## Table of maximum zone-centre phonon frequency without LO shift, density, Poisson's ratio and elastic constant C11 for crystals of space group F-43m

The table below lists maximum zone-centre phonon frequency without LO shift, density, Poisson's ratio and elastic constant C11 for 8 crystals of space group F-43m, all calculated with MACE-MPA-0+D3(BJ) in MACE 0.3.16.

```
crystal	max. phonon at Γ, no LO shift (cm⁻¹)	density (g/cm³)	Poisson's ratio	C11 (GPa)
HfMnIrGe	198.3	13.765	0.423	201
ZnAl4CdO8	809.5	4.875	0.319	246
BaTaSbO6	840.8	6.942	0.239	360
Mg4TiSiO8	804.6	3.545	0.264	282
ZnGa4CdO8	718.7	6.225	0.337	211
MgZnIn4O8	578.6	6.215	0.323	190
ZnIn4CdO8	612.9	6.676	0.342	183
SiCO4	1308.8	2.152	0.332	239
```

Crystals with a higher elastic constant C11 tend to have a lower Poisson's ratio. Compared with MgZnIn4O8, ZnGa4CdO8 has a higher elastic constant C11, 211 GPa against 190 GPa. Even so, its Poisson's ratio of 0.337 is higher than that of MgZnIn4O8, 0.323.